**Table of density of states near the Fermi level, density and mean nearest-neighbour distance for crystals that contain vanadium**

Calculations with LDA in VASP 6.6.1 give the density of states near the Fermi level, density and mean nearest-neighbour distance of the 8 crystals that contain vanadium shown in the table.

```
crystal    structure  DOS within 0.2 eV of the Fermi level (states/eV per atom)  density (g/cm³)  mean nearest-neighbour distance (Å)
VSb2          I4/mcm                                                       0.84            8.501                                2.781
VSbC2         P6_3mc                                                       0.55            6.065                                2.009
TaVTe2          R-3m                                                       1.21           10.684                                2.739
VCrO4           Cmmm                                                       0.44            5.006                                1.882
Nb3VCN3         P3m1                                                       0.42            7.764                                2.167
Ti2V2SiGe       P4mm                                                       0.55            5.877                                2.518
TiVSi2          Pmm2                                                       0.57            4.801                                2.555
Ta2VCN2         Amm2                                                       0.20           11.651                                1.985
```

The mean nearest-neighbour distance broadly follows the density of states near the Fermi level: crystals whose density of states near the Fermi level is higher mostly have a larger mean nearest-neighbour distance. The tendency does not hold for VSbC2 and Nb3VCN3: the density of states near the Fermi level of VSbC2 is higher (0.55 states/eV per atom against 0.42 states/eV per atom), while its mean nearest-neighbour distance is smaller (2.009 Å against 2.167 Å). The largest mean nearest-neighbour distance, 2.781 Å, belongs to VSb2, the smallest, 1.882 Å, to VCrO4.

Volumes obtained with LDA are usually slightly smaller than measured ones, which makes the densities slightly too high.